The elastic constant C33 and mean nearest-neighbour distance given here for 8 crystals that contain bismuth were obtained by calculation, with WC as the method and SIESTA as the code.

| crystal | structure | C33 (GPa) | mean nearest-neighbour distance (Å) |
|---|---|---|---|
| AlBiO3 | R-3c | 371.6 | 2.012 |
| AlFeBi2O6 | R3 | 180.7 | 2.022 |
| CuBiNF | P3m1 | 99.9 | 2.041 |
| AlGaBi2 | P3m1 | 86.7 | 2.760 |
| Cs2AuBiBr6 | P4/mmm | 43.4 | 3.001 |
| CaMg2Bi2 | P-3m1 | 61.8 | 3.009 |
| BaAgBi | P6_3/mmc | 45.9 | 3.123 |
| InBi | P4/nmm | 41.5 | 3.130 |

As a broad tendency, the crystals with a higher elastic constant C33 are the ones with a smaller mean nearest-neighbour distance, though not in every case. The tendency does not hold for CaMg2Bi2 and Cs2AuBiBr6. Here the crystal with the higher elastic constant C33 is CaMg2Bi2 (61.8 GPa against 43.4 GPa), but the mean nearest-neighbour distance of CaMg2Bi2 (3.009 Å) is larger than that of Cs2AuBiBr6 (3.001 Å). Averaged over the 3 crystals that contain aluminium, the elastic constant C33 is 213.0 GPa. For the rest of the table the mean is 58.5 GPa.

Some of these crystals exist only on paper, and calculations like these cannot show whether all of them can be made.